### Outward shift of the neighbours and density of states near the Fermi level of point defects in crystals that contain hydrogen

This memo covers 9 point defects in crystals that contain hydrogen. Their outward shift of the neighbours and density of states near the Fermi level come from r2SCAN calculations run in VASP and are given in the table that follows.

```
crystal  crystal structure                        defect  mean outward shift of neighbours (Å)  DOS within 0.4 eV of the Fermi level (states/eV per atom)
V2H               I4_1/amd   H vacancy, cell of 23 atoms                                 -0.09                                                        0.7
TiH2              fluorite   H vacancy, cell of 47 atoms                                 -0.03                                                        0.5
TiH              rock salt   H vacancy, cell of 53 atoms                                 -0.03                                                        0.8
NbH2              fluorite  Nb vacancy, cell of 47 atoms                                 -0.01                                                        0.3
HfH2                I4/mmm  Hf vacancy, cell of 47 atoms                                  0.01                                                        0.2
SrGa2H2              P-3m1  Sr vacancy, cell of 39 atoms                                  0.07                                                        0.1
LuH2              fluorite  Lu vacancy, cell of 23 atoms                                  0.18                                                        0.2
Na2H             CdI2 type  Na vacancy, cell of 26 atoms                                  0.21                                                        0.2
LaH2              fluorite  La vacancy, cell of 47 atoms                                  0.31                                                        0.3
```

In most rows, a larger outward shift of the neighbours is paired with a lower density of states near the Fermi level. Treat this as a tendency, not a rule. A counterexample: the La vacancy in LaH2 (outward shift of the neighbours 0.31 Å, density of states near the Fermi level 0.3 states/eV per atom) and the Sr vacancy in SrGa2H2 (outward shift of the neighbours 0.07 Å, density of states near the Fermi level 0.1 states/eV per atom). The outward shift of the neighbours of the La vacancy in LaH2 is larger, yet its density of states near the Fermi level is higher. Of the crystals listed, the H vacancy in TiH has the highest density of states near the Fermi level (0.8 states/eV per atom) and the Sr vacancy in SrGa2H2 has the lowest density of states near the Fermi level (0.1 states/eV per atom).